Below are 10 crystals of space group P6_3/mmc that contain oxygen with their density and mean nearest-neighbour distance. The values were calculated with PET-MAD-S 1.6+D3(BJ), using UPET 0.3.1. Unlike the other columns, the mean atomic mass follows directly from the formula.

| crystal | density (g/cm³) | mean nearest-neighbour distance (Å) | mean atomic mass (u) |
|---|---|---|---|
| LiO | 2.5 | 1.770 | 11.5 |
| LiGaO2 | 4.2 | 1.816 | 27.2 |
| GaCuO2 | 6.4 | 1.881 | 41.3 |
| InCuO2 | 6.5 | 1.913 | 52.6 |
| AlInO3 | 5.8 | 1.933 | 38.0 |
| GaInO3 | 6.8 | 1.983 | 46.5 |
| MgO | 3.1 | 2.002 | 20.2 |
| GaAgO2 | 7.3 | 2.014 | 52.4 |
| GaInO2 | 7.2 | 2.059 | 54.1 |
| Ba3BPO3 | 4.7 | 2.140 | 62.7 |

Crystals with a higher mean atomic mass mostly have a higher density as well, though not without exceptions. Compare Ba3BPO3 with GaInO3: mean atomic mass 62.7 u against 46.5 u, density 4.7 g/cm³ against 6.8 g/cm³. The mean atomic mass of Ba3BPO3 is higher, and still its density is lower. Although its atoms are heavier, Ba3BPO3 is less dense than GaInO3, because its volume per atom is larger: 22.1 Å³ against 11.4 Å³. Density is mean atomic mass over volume per atom, so the extra room outweighs the extra mass.